**Point defects in crystals that contain palladium: computed maximum atomic spin moment and outward shift of the neighbours**

The maximum atomic spin moment and outward shift of the neighbours given below were computed for 6 point defects in crystals that contain palladium at the PBEsol level, with VASP 6.6.1 used for all runs.

```json
[
  {"crystal": "CoPd", "crystal structure": "R-3m", "defect": "Pd-on-Co antisite, cell of 32 atoms", "max. spin moment of an atom (μB)": 1.9, "mean outward shift of neighbours (Å)": 0.05},
  {"crystal": "NiPdGe", "crystal structure": "P4/nmm", "defect": "Ni-on-Ge antisite, cell of 24 atoms", "max. spin moment of an atom (μB)": 0.8, "mean outward shift of neighbours (Å)": 0.01},
  {"crystal": "FePd", "crystal structure": "R-3m", "defect": "Fe-on-Pd antisite, cell of 32 atoms", "max. spin moment of an atom (μB)": 2.9, "mean outward shift of neighbours (Å)": -0.03},
  {"crystal": "Co2Pd", "crystal structure": "Immm", "defect": "Pd vacancy, cell of 26 atoms", "max. spin moment of an atom (μB)": 1.9, "mean outward shift of neighbours (Å)": -0.07},
  {"crystal": "MnPd", "crystal structure": "CsCl type", "defect": "Mn vacancy, cell of 31 atoms", "max. spin moment of an atom (μB)": 3.8, "mean outward shift of neighbours (Å)": -0.08},
  {"crystal": "EuAl9CoPd", "crystal structure": "P-6m2", "defect": "Co-on-Al antisite (10-fold site), cell of 24 atoms", "max. spin moment of an atom (μB)": 6.6, "mean outward shift of neighbours (Å)": -0.14}
]
```

Maximum atomic spin moment and outward shift of the neighbours run roughly against each other: the crystals with a larger maximum atomic spin moment mostly have a smaller outward shift of the neighbours. An exception is found for the Pd-on-Co antisite in CoPd and the Ni-on-Ge antisite in NiPdGe: the Pd-on-Co antisite in CoPd has the larger maximum atomic spin moment of the two (1.9 μB against 0.8 μB), yet its outward shift of the neighbours is larger (0.05 Å against 0.01 Å). In terms of maximum atomic spin moment, the Co-on-Al antisite in EuAl9CoPd comes out on top with 6.6 μB, and the Ni-on-Ge antisite in NiPdGe at the bottom with 0.8 μB.